## Table of Fermi velocity and density of states near the Fermi level for crystals that contain molybdenum

Calculations with AM05 in SIESTA 5.4.2 gave the Fermi velocity and density of states near the Fermi level shown here. The table contains 9 crystals that contain molybdenum. Atomic positions and cells were relaxed beforehand with PBE. The mean atomic mass was taken from the formula, not from the calculations.

| crystal | mean Fermi velocity (×10⁵ m/s) | mean atomic mass (u) | DOS within 0.2 eV of the Fermi level (states/eV per atom) |
|---|---|---|---|
| W3Mo (P2/m) | 7.262 | 161.9 | 0.49 |
| WMo (P2_1/m) | 7.210 | 139.9 | 0.53 |
| WMo2 (I4/mmm) | 6.979 | 125.2 | 0.57 |
| TaMo2 (Fmmm) | 7.347 | 124.3 | 0.53 |
| NbMo2 (I4/mmm) | 7.662 | 94.9 | 0.48 |
| TiMo2 (I4/mmm) | 4.692 | 79.9 | 0.81 |
| CoNiCuMo (I-4m2) | 2.754 | 69.3 | 0.80 |
| NbMoN2 (P-6m2) | 3.845 | 54.2 | 0.46 |
| CrMoCN (R3m) | 3.473 | 43.5 | 0.41 |

The Fermi velocity ranges from 2.754 ×10⁵ m/s for CoNiCuMo to 7.662 ×10⁵ m/s for NbMo2. A higher Fermi velocity tends to go with a higher mean atomic mass. The rule does not hold for every pair. NbMo2 and WMo go against this tendency. NbMo2 has the higher Fermi velocity of the two (7.662 ×10⁵ m/s against 7.210 ×10⁵ m/s). Yet its mean atomic mass is lower (94.9 u against 139.9 u).